# Computed volume per atom and density for a set of crystals of space group Pm that contain silver

Every value in the table below is a calculated one: VASP 6.6.1 was used with PBE to obtain the volume per atom and density of 17 crystals of space group Pm that contain silver.

\begin{tabular}{lrr}
\hline
crystal & volume per atom (Å³) & density (g/cm³) \\
\hline
In3Ag3BiSb & 25.399 & 8.16 \\
GaIn3Ag3Sb & 23.638 & 7.55 \\
Ag5PS4ICl & 23.483 & 5.07 \\
In3Cu2Ag5 & 19.209 & 8.74 \\
CuAg11Sn4 & 19.039 & 9.40 \\
In3Ag5O4 & 18.630 & 7.04 \\
NiAg2Sn & 17.494 & 9.33 \\
Cu3Ag3Sn2 & 17.174 & 9.08 \\
Cu2AgAuPd2Sn2 & 16.932 & 10.81 \\
In2Cu3Ag3 & 16.745 & 9.22 \\
AlCuAg4 & 16.466 & 8.77 \\
NiCu3Ag2Sn2 & 15.944 & 9.15 \\
Cu9Ag3Sn4 & 15.890 & 8.95 \\
Ti2Al2Cu3Ag & 14.838 & 6.27 \\
Cu2AgGe & 14.736 & 8.67 \\
LiAgCO3 & 12.599 & 3.84 \\
LiAgH2O2 & 11.377 & 3.62 \\
\hline
\end{tabular}

- The volume per atom and the density seem to vary independently in this set of crystals, with no clear pattern linking them.
- The density of a crystal is its mean atomic mass divided by its volume per atom. With the mass in u and the volume in Å³, multiplying by 1.6605 gives the density in g/cm³.
- It helps to split the table in two. Of the crystals, 3 contain oxygen, and their mean density is 4.83 g/cm³, whereas the other crystals have a mean of 8.51 g/cm³.

Calculations of this kind do not tell us whether all of these crystals can actually be made, and some of them exist only on paper.